Please find below the distance to the site's neighbours and density of states near the Fermi level of 8 tungsten-doped crystals that contain aluminium, which I calculated with PBEsol in VASP.

| crystal | crystal structure | defect | mean distance to neighbours (Å) | DOS within 0.4 eV of the Fermi level (states/eV per atom) |
|---|---|---|---|---|
| TaNbAlCo | F-43m | W-doped, cell of 32 atoms | 2.64 | 1.21 |
| TiAl | WC type | W-doped, cell of 36 atoms | 2.80 | 1.04 |
| Ti2TaAl5 | P4/mmm | W-doped, cell of 32 atoms | 2.78 | 0.52 |
| TaAl3 | Cmmm | W-doped, cell of 36 atoms | 2.81 | 0.49 |
| TiNbAlC | P-3m1 | W-doped, cell of 32 atoms | 2.09 | 0.36 |
| TiTaAl6 | P4/mmm | W-doped, cell of 32 atoms | 2.80 | 0.29 |
| Ta3AlC2 | P6_3/mmc | W-doped, cell of 48 atoms | 2.19 | 0.22 |
| TaNbAl6 | P4/mmm | W-doped, cell of 32 atoms | 2.80 | 0.18 |

The highest density of states near the Fermi level belongs to W-doped TaNbAlCo (1.21 states/eV per atom), and the lowest density of states near the Fermi level to W-doped TaNbAl6 (0.18 states/eV per atom). In this table, the distance to the site's neighbours and the density of states near the Fermi level do not appear to be related in any clear way. W-doped TiAl and W-doped Ti2TaAl5 have nearly the same distance to the site's neighbours (2.80 Å and 2.78 Å) but clearly different values of density of states near the Fermi level (1.04 states/eV per atom and 0.52 states/eV per atom).